**Calculated mean nearest-neighbour distances for crystals that contain tellurium**

For 12 crystals that contain tellurium, mean nearest-neighbour distances were calculated with Stillinger-Weber using LAMMPS. The results are given below. Unlike the other quantities, the mean atomic mass requires no calculation of the crystal. It is fixed by the formula.

<table>
<tr><th>crystal</th><th>mean nearest-neighbour distance (Å)</th><th>mean atomic mass (u)</th></tr>
<tr><td>Cd8Te6SeS (F-43m)</td><td>2.681</td><td>110.99</td></tr>
<tr><td>Cd3Hg3Te2SeS3 (P31m)</td><td>2.584</td><td>114.11</td></tr>
<tr><td>Cd2TeSe (R3m)</td><td>2.667</td><td>107.85</td></tr>
<tr><td>Zn4Te2SeS (Pm)</td><td>2.461</td><td>78.47</td></tr>
<tr><td>Zn3Cd4Te7 (Imm2)</td><td>2.704</td><td>109.93</td></tr>
<tr><td>ZnCdTeSe (P3m1)</td><td>2.597</td><td>96.09</td></tr>
<tr><td>CdHg2Te3 (Imm2)</td><td>2.798</td><td>149.40</td></tr>
<tr><td>Hg4Te2SeS (Pm)</td><td>2.628</td><td>146.07</td></tr>
<tr><td>Zn5TeSeS3 (P1)</td><td>2.402</td><td>62.97</td></tr>
<tr><td>Zn4CdTe4Se (Imm2)</td><td>2.588</td><td>96.33</td></tr>
<tr><td>Cd5HgTe6 (Cm)</td><td>2.802</td><td>127.35</td></tr>
<tr><td>CdHg3Te4 (P-4m2)</td><td>2.799</td><td>153.07</td></tr>
</table>

Mean nearest-neighbour distance ranges from 2.402 Å for Zn5TeSeS3 to 2.802 Å for Cd5HgTe6. Crystals with a larger mean nearest-neighbour distance mostly have a higher mean atomic mass as well.

Compare Cd2TeSe (mean nearest-neighbour distance 2.667 Å, mean atomic mass 107.85 u) with Cd3Hg3Te2SeS3 (mean nearest-neighbour distance 2.584 Å, mean atomic mass 114.11 u). Here the crystal with the larger mean nearest-neighbour distance has the lower mean atomic mass. Another exception occurs for Zn3Cd4Te7 relative to Hg4Te2SeS. Mean nearest-neighbour distance: 2.704 Å for Zn3Cd4Te7, 2.628 Å for Hg4Te2SeS, so the mean nearest-neighbour distance of Zn3Cd4Te7 is larger. Mean atomic mass: 109.93 u for Zn3Cd4Te7, 146.07 u for Hg4Te2SeS, so the mean atomic mass of Zn3Cd4Te7 is lower.